# Gap between filled and empty levels, maximum atomic spin moment and maximum shift of a host atom of point defects in crystals that contain tantalum

Table 1 lists the gap between filled and empty levels, maximum atomic spin moment and maximum shift of a host atom of 6 point defects in crystals that contain tantalum. I calculated all values with LDA in VASP.

| crystal | crystal structure | defect | gap between filled and empty levels (eV) | max. spin moment of an atom (μB) | max. shift of a host atom (Å) |
|---|---|---|---|---|---|
| YScTa2O8 | P2 | Ta vacancy (site 2 of 2), cell of 23 atoms | 0.0 | 0.931 | 0.5 |
| Li2TaNbO6 | R3 | Nb vacancy, cell of 39 atoms | 0.0 | 0.781 | 0.6 |
| Li2TaSbO6 | R3 | Sb vacancy, cell of 39 atoms | 0.0 | 0.756 | 0.6 |
| LaYTa2O8 | C2 | Y-on-Ta antisite (site 2 of 2), cell of 24 atoms | 0.1 | 0.386 | 0.4 |
| LaTaO4 | Cmc2_1 | La vacancy, cell of 23 atoms | 0.3 | 0.356 | 1.0 |
| NaTaO3 | P4/mbm | H interstitial, cell of 31 atoms | 1.0 | 0.323 | 0.5 |

On the whole, the gap between filled and empty levels falls as the maximum atomic spin moment rises: where the maximum atomic spin moment is larger, the gap between filled and empty levels is mostly smaller.